Below you'll find formation energy, mean nearest-neighbour distance, bulk modulus and elastic constant C13 for 12 crystals of space group P-3m1. These are calculated values. I used the unnamed code with PBE.

| crystal | formation energy (eV/atom) | mean nearest-neighbour distance (Å) | bulk modulus (GPa) | C13 (GPa) |
|---|---|---|---|---|
| ScGaAu2O4 | −1.6546 | 2.071 | 140.59 | 100 |
| GaInCu2O4 | −1.1601 | 1.922 | 130.36 | 96 |
| Cs2RbGe3I9 | −0.9386 | 3.239 | 18.05 | 13 |
| ScGaAu2S4 | −0.8095 | 2.357 | 65.38 | 51 |
| Ag3Br2F | −0.5635 | 2.730 | 44.72 | 40 |
| Cd2PbSe2S | −0.5086 | 2.869 | 58.49 | 43 |
| Pb3Te2S | −0.4411 | 3.156 | 42.50 | 32 |
| BaEuSi4 | −0.4359 | 2.664 | 56.43 | 34 |
| YGa2N3 | −0.4286 | 2.226 | 176.02 | 82 |
| BaCaSi4 | −0.3592 | 2.671 | 55.40 | 29 |
| Sn3Te2S | −0.3134 | 3.076 | 43.91 | 32 |
| ZnNiSn2 | −0.1407 | 2.600 | 72.53 | 43 |

For elastic constant C13, ScGaAu2O4 is at the top with 100 GPa. Cs2RbGe3I9 is at the bottom with 13 GPa. Bulk modulus and elastic constant C13 tend to go together. Where the bulk modulus is higher, the elastic constant C13 is usually higher too. BaCaSi4 and Pb3Te2S go against this. BaCaSi4 has the higher bulk modulus of the two (55.40 GPa against 42.50 GPa), but its elastic constant C13 is lower: 29 GPa against 32 GPa. The 4 crystals that contain gallium have a mean elastic constant C13 of 82 GPa. The others average 33 GPa.